For 9 sheets that contain titanium, the mean nearest-neighbour distance and density of states near the Fermi level were calculated with LDA in CP2K. The values are collected in the following table.

| crystal | form | mean nearest-neighbour distance (Å) | DOS within 0.2 eV of the Fermi level (states/eV per atom) |
|---|---|---|---|
| TiS2 | 3 layers | 2.3814 | 0.33 |
| TiSeS | 4 layers | 2.4223 | 0.25 |
| ZrTiTe2N | 3 layers | 2.4580 | 0.39 |
| TiSe2 | parallel, Se over a deeper Se | 2.5143 | 0.28 |
| TiTeSe | parallel, Se over Ti | 2.5817 | 0.41 |
| ZrTiPTe2 | 2 layers | 2.6229 | 0.45 |
| ZrTiBr2 | parallel, Br over a hollow | 2.6524 | 0.59 |
| TiTe2 | parallel, Te over a deeper Te | 2.7280 | 0.44 |
| ZrTiSn2Te8 | single layer | 2.7968 | 0.45 |

Of all entries, ZrTiBr2 shows the highest density of states near the Fermi level and TiSeS the lowest, with values of 0.59 states/eV per atom and 0.25 states/eV per atom. In general, a larger mean nearest-neighbour distance goes with a higher density of states near the Fermi level, although the trend is not strict. TiTe2 and ZrTiPTe2 run against this tendency. TiTe2 has the larger mean nearest-neighbour distance of the two (2.7280 Å and 2.6229 Å), while its density of states near the Fermi level is lower (0.44 states/eV per atom and 0.45 states/eV per atom).